Crystals of space group R3m and their formation energy, mean nearest-neighbour distance and elastic constant C44

The table below lists 13 crystals of space group R3m with their formation energy, mean nearest-neighbour distance and elastic constant C44. All values were calculated with SevenNet-l3i5+D3(BJ) in SevenNet 0.13.0. These results say nothing about whether each crystal can be made. A few of them exist only on paper.

```
crystal,formation energy (eV/atom),mean nearest-neighbour distance (Å),C44 (GPa)
Ga3In4As7,-0.21,2.5366,21.76
Ti2Si3C5,-0.19,1.9137,19.23
RbLiIBr,-1.68,3.0381,8.60
Zn2PI,-0.40,2.4124,6.07
WS2,-0.97,2.4096,15.30
Cs2PbI3Cl3,-1.33,2.9994,3.86
AlIn3Sb2P2,-0.09,2.6117,15.29
CsKSI3Br3,-1.01,2.8964,2.11
MgZn3CdO5,-1.58,1.9997,23.25
ZnGeN2,-0.14,1.8799,66.19
ZnSnSe2,-0.38,2.5541,5.37
Zn4CdTe5,-0.39,2.6597,14.23
Cs2SI3Br3,-1.05,2.9240,2.64
```

Among these crystals, ZnGeN2 has the highest elastic constant C44 (66.19 GPa) and CsKSI3Br3 the lowest (2.11 GPa). On the whole, a higher elastic constant C44 goes with a smaller mean nearest-neighbour distance in this table. Expect some exceptions. Compare RbLiIBr with CsKSI3Br3: RbLiIBr has a higher elastic constant C44 (8.60 GPa versus 2.11 GPa), and still its mean nearest-neighbour distance of 3.0381 Å is larger than the 2.8964 Å of CsKSI3Br3. Likewise, AlIn3Sb2P2 and Zn2PI do not follow the pattern. Although the elastic constant C44 of AlIn3Sb2P2 (15.29 GPa) is higher than that of Zn2PI (6.07 GPa), the mean nearest-neighbour distance of AlIn3Sb2P2 (2.6117 Å) is larger than that of Zn2PI (2.4124 Å). Crystals that contain iodine (5 of them) have a mean elastic constant C44 of 4.66 GPa, whereas the other crystals average 22.58 GPa.